Here we compare 10 crystals with the Heusler structure. We calculate their bulk modulus, Grüneisen parameter, elastic constant C11 and mean nearest-neighbour distance with PET-OMAD-S, using UPET 0.3.1.

```
crystal,bulk modulus (GPa),Grüneisen parameter at 300 K,C11 (GPa),mean nearest-neighbour distance (Å)
Zn2AgAu,119,2.879,127,2.70
ScAlAu2,118,2.664,140,2.82
TaInNi2,185,2.539,219,2.64
Al2NiCu,140,2.326,158,2.51
TiGaNi2,169,2.303,194,2.52
Ga2IrRu,216,2.266,331,2.60
ScAlAg2,97,2.156,113,2.82
LiAlAg2,80,1.995,98,2.70
ScAlCu2,107,1.868,142,2.65
TiTaMo2,186,1.706,260,2.74
```

- Across the table, the Grüneisen parameter and the mean nearest-neighbour distance vary without a clear pattern between them.
- Of all entries, Zn2AgAu shows the largest Grüneisen parameter (2.879), while TiTaMo2 shows the smallest Grüneisen parameter (1.706).
- In the series ScAlCu2 1.868, ScAlAg2 2.156, ScAlAu2 2.664, one element moves down a group, and the Grüneisen parameter rises at each step.